I used Quantum ESPRESSO with PBEsol to calculate the basal-plane product of resistivity and mean free path, lattice parameter c and elastic constant C44 of 8 crystals of the WC type. The table collects the results.

| crystal | basal-plane product of resistivity and mean free path (×10⁻¹⁶ Ω m²) | c (Å) | C44 (GPa) |
|---|---|---|---|
| MoC | 15.1 | 2.80 | 278.2 |
| NbN | 50.6 | 2.86 | 234.1 |
| TaC | 5.9 | 2.86 | 86.7 |
| TaP | 59.9 | 3.31 | 216.5 |
| MoSb | 14.7 | 3.58 | 141.9 |
| CuIr | 5.8 | 4.27 | 63.1 |
| IrRu | 5.1 | 4.32 | 131.8 |
| LiIr | 5.3 | 4.36 | 26.6 |

Of the crystals listed, MoC has the highest elastic constant C44 (278.2 GPa) and LiIr the lowest elastic constant C44 (26.6 GPa). The elastic constant C44 and the lattice parameter c tend to move in opposite directions, with some exceptions.

I note MoSb and TaC as one departure from the rule. The elastic constant C44 of MoSb (141.9 GPa) is higher than that of TaC (86.7 GPa), and still its lattice parameter c, 3.58 Å, is larger than 2.86 Å. I split the table into the 3 crystals that contain iridium and the others. The mean elastic constant C44 is 73.8 GPa for the first group and 191.5 GPa for the second.